For this numerical experiment the mean nearest-neighbour distance, lattice parameter b, lattice parameter c and formation energy of 7 crystals of space group Pmm2 that contain selenium were calculated with optB88-vdW, using CP2K 2026.2, and the results are collected in the following table.

```
crystal     mean nearest-neighbour distance (Å)  b (Å)  c (Å)  formation energy (eV/atom)
ReMo3Se8                                 2.5476  13.24  5.804                       -0.51
NbW3Se8                                  2.5704  13.23  5.860                       -0.61
TaNbW2Se8                                2.5890  13.22  5.923                       -0.69
TaW2MoSe8                                2.5749  13.21  5.863                       -0.63
TaNbWMoSe8                               2.5883  13.21  5.932                       -0.71
TaNbMo2Se8                               2.5926  13.19  5.940                       -0.74
TiWMo2Se8                                2.5589  13.11  5.879                       -0.70
```

The lattice parameter b of ReMo3Se8, 13.24 Å, is the largest in the set, whereas that of TiWMo2Se8, 13.11 Å, is the smallest. The formation energy and the lattice parameter b broadly rise together: crystals whose formation energy is higher usually also have a larger lattice parameter b. Not all crystals follow the trend, as TaW2MoSe8 and TaNbW2Se8 show. The formation energy is higher for TaW2MoSe8 (-0.63 eV/atom versus -0.69 eV/atom), but the lattice parameter b of TaW2MoSe8, 13.21 Å, is smaller than that of TaNbW2Se8, 13.22 Å.